# Sheets that contain iodine: effective hole mass, mean nearest-neighbour distance and layer spacing

Set: 15 sheets that contain iodine. Quantities: effective hole mass, mean nearest-neighbour distance and layer spacing. Source: PBE+D3(BJ) calculations in GPAW.

```
crystal        form  hole mass (mₑ)  mean nearest-neighbour distance (Å)  layer spacing (Å)
AuI        2 layers            0.39                               2.6650               7.00
SbAsI6     2 layers            1.09                               2.8956               6.76
InTeI      2 layers            3.01                               2.7708               7.11
BiSbSe2I2  2 layers            2.49                               2.8510               6.73
PbI2       3 layers            6.00                               3.2398               6.99
Sb2IBrO2   2 layers            0.47                               2.5827               8.67
Bi2I3Br3   2 layers            1.66                               2.9603               6.80
Zn2PI      3 layers            0.18                               2.4050               7.11
MgI2       2 layers            0.67                               2.9152               6.85
HgI2       3 layers            0.56                               2.8443               6.22
ZrPI       2 layers            0.37                               2.6974               6.32
BiTeI      4 layers            1.01                               3.1147               6.87
CuI        4 layers            0.50                               2.6070               7.13
CdI2       4 layers            0.60                               2.9985               6.87
Ga2Te2ICl  2 layers            0.39                               2.4827               7.29
```

In most cases, where the effective hole mass is larger, the mean nearest-neighbour distance is larger. Compare InTeI and CdI2. InTeI has the larger effective hole mass, 3.01 mₑ against 0.60 mₑ. Its mean nearest-neighbour distance, 2.7708 Å, is still smaller than the 2.9985 Å of CdI2. BiSbSe2I2 and BiTeI are another exception. BiSbSe2I2 has the larger effective hole mass, 2.49 mₑ against 1.01 mₑ. Yet its mean nearest-neighbour distance is smaller, 2.8510 Å against 3.1147 Å. Of all entries, PbI2 shows the largest effective hole mass, 6.00 mₑ. At the other end is Zn2PI, with 0.18 mₑ.